For 6 crystals of space group I4_1/a, the density, mean nearest-neighbour distance and band gap are given in the following table. The values were obtained from calculations with LDA in CP2K 2026.2. The mean atomic mass is not calculated in the same way as the other columns. It is obtained from the formula alone.

\begin{tabular}{lrrrr}
\hline
crystal & density (g/cm³) & mean nearest-neighbour distance (Å) & band gap (eV) & mean atomic mass (u) \\
\hline
ZnNi2O4 & 6.245 & 1.92 & 0.0 & 35 \\
ZnMoO4 & 5.955 & 1.84 & 1.3 & 38 \\
ZnSeO4 & 5.079 & 1.72 & 2.0 & 35 \\
YVO4 & 5.009 & 1.81 & 2.7 & 34 \\
ZrSnO4 & 6.846 & 1.98 & 3.5 & 46 \\
ZrGeO4 & 6.251 & 1.82 & 4.0 & 38 \\
\hline
\end{tabular}

The largest mean nearest-neighbour distance in the table is found for ZrSnO4 (1.98 Å), and the smallest mean nearest-neighbour distance for ZnSeO4 (1.72 Å). When the crystals are compared in pairs, the one with the higher density usually also has the larger mean nearest-neighbour distance. The trend does not hold everywhere. Compared with YVO4, ZnSeO4 has a higher density (5.079 g/cm³ against 5.009 g/cm³), but its mean nearest-neighbour distance is smaller (1.72 Å against 1.81 Å).

The band gaps obtained here with LDA are expected to be smaller than measured ones, as is usually the case.